### The transverse speed of sound and elastic constant C12 of crystals that contain nitrogen from calculation

For each of 8 crystals that contain nitrogen, the table gives the transverse speed of sound and elastic constant C12 as calculated with LDA in VASP.

```
crystal,transverse speed of sound (km/s),C12 (GPa)
Ba2NCl (R-3m),2.033,34
ScGaN2 (P3m1),3.541,130
LuInN2 (P3m1),2.182,130
ZnSiN2 (P3m1),4.512,135
ScIn3N4 (Pm-3m),3.846,140
ZrN (NiAs type),4.715,155
AlN (rock salt),7.556,173
MoN (NiAs type),3.850,278
```

- The elastic constant C12 is highest for MoN (278 GPa) and lowest for Ba2NCl (34 GPa).
- Crystals with a higher transverse speed of sound mostly have a higher elastic constant C12 as well.
- ZrN does not follow this: its transverse speed of sound is higher than that of MoN (4.715 km/s against 3.850 km/s), yet its elastic constant C12 is lower (155 GPa against 278 GPa).